We calculated the band gaps of 11 crystals with the rutile structure. The method was HSE06@PBE, and the program was GPAW. The results are in the table. We did not relax the structures here. That had been done earlier with PBEsol. Unlike the other columns, the mean atomic mass was not computed. It was derived from the formula.

```
crystal  mean atomic mass (u)  band gap (eV)
ZnF2                       34            6.1
PbF2                       82            4.8
HgF2                       80            3.2
MgBr2                      61            4.5
PbI2                      154            2.5
CaF2                       26            9.1
CaBr2                      67            5.8
MgCl2                      32            6.2
CaCl2                      37            7.1
HfO2                       70            5.8
ZrO2                       41            5.6
```

We saw a tendency in the table. Where the band gap was larger, the mean atomic mass was mostly lower. HfO2 went against this. Its band gap was larger than that of MgBr2 (5.8 eV against 4.5 eV). Yet its mean atomic mass was higher: 70 u against 61 u. In CaF2 9.1 eV, CaCl2 7.1 eV, CaBr2 5.8 eV, one element moved down its group. The band gap fell without a break. The 3 crystals that contain calcium had a mean band gap of 7.3 eV. The others averaged 4.8 eV.